# Calculated elastic constant C44, longitudinal speed of sound and transverse speed of sound for crystals of two elements

We calculated the elastic constant C44, longitudinal speed of sound and transverse speed of sound of 21 crystals of two elements with vdW-DF-cx, using SIESTA, and the results are collected in the table.

```
crystal     structure  C44 (GPa)  longitudinal speed of sound (km/s)  transverse speed of sound (km/s)
SnTe        rock salt         13                               3.515                              2.04
CdS            P6_3mc         14                               4.247                              1.80
InAs        rock salt         16                               3.932                              2.03
ZnS            P6_3mc         18                               5.098                              2.42
PbS         rock salt         18                               3.657                              2.06
Mg2Pb    antifluorite         29                               3.821                              2.22
CaS         rock salt         34                               6.700                              4.03
Mg2Si    antifluorite         46                               7.852                              4.87
CuIr          WC type         54                               4.815                              2.38
LuAu        CsCl type         58                               3.555                              1.79
YAl3       Cu3Au type         66                               6.677                              4.17
ZnO       zinc blende         67                               6.356                              2.76
Zn6Mo           Fm-3m         77                               4.918                              2.62
VMn         CsCl type        105                               7.784                              4.25
VRu         CsCl type        107                               6.266                              2.86
AlN          wurtzite        112                              10.556                              6.11
TiO2           rutile        121                               9.173                              4.77
MnCo        CsCl type        141                               6.542                              3.61
TiN         rock salt        168                              10.091                              6.03
ScN         rock salt        168                               9.903                              6.17
SiC       zinc blende        243                              12.179                              7.71
```

No crystal in the table exceeds SiC in elastic constant C44, which reaches 243 GPa there, and none falls below SnTe, at 13 GPa. On the whole, crystals with a higher transverse speed of sound also have a higher elastic constant C44, though the pattern is not without exceptions. Mg2Si does not fit this tendency: its transverse speed of sound is higher than that of VRu (4.87 km/s against 2.86 km/s), yet its elastic constant C44 is lower (46 GPa against 107 GPa). A second exception concerns ZnS and LuAu. ZnS has the higher transverse speed of sound, 2.42 km/s against 1.79 km/s, yet its elastic constant C44 is lower than that of LuAu, 18 GPa against 58 GPa. Grouping by whether they contain nitrogen, we find a mean elastic constant C44 of 149 GPa for the 3 that do and 68 GPa for those that do not.